Here are maximum zone-centre phonon frequency without LO shift and volume per atom for 11 crystals of space group P4/nmm. None of these are measured. They were calculated with WC in SIESTA.

| crystal | max. phonon at Γ, no LO shift (cm⁻¹) | volume per atom (Å³) |
|---|---|---|
| NaAgSe | 168.6 | 21.3 |
| NaAuSe | 183.3 | 21.1 |
| CsNaSe | 194.7 | 35.8 |
| NaCuSe | 199.3 | 18.5 |
| SrCuSeF | 298.2 | 17.9 |
| BaCuSF | 311.3 | 18.3 |
| CaLiSb | 393.6 | 24.5 |
| PtSO | 423.8 | 12.6 |
| ZrSO | 569.4 | 13.6 |
| MoSO | 714.2 | 13.6 |
| WO3 | 1041.5 | 14.0 |

The volume per atom ranges from 12.6 Å³ for PtSO to 35.8 Å³ for CsNaSe. Crystals with a larger volume per atom mostly have a lower maximum zone-centre phonon frequency without LO shift.

Compare CaLiSb with NaCuSe. CaLiSb has the larger volume per atom: 24.5 Å³ against 18.5 Å³. Its maximum zone-centre phonon frequency without LO shift is higher, though: 393.6 cm⁻¹ against 199.3 cm⁻¹. Group the crystals. 4 of them contain oxygen, with a mean volume per atom of 13.4 Å³. The others give a mean of 22.5 Å³. The volume per atom in NaCuSe 18.5 Å³, NaAgSe 21.3 Å³, NaAuSe 21.1 Å³ has no simple trend down the group.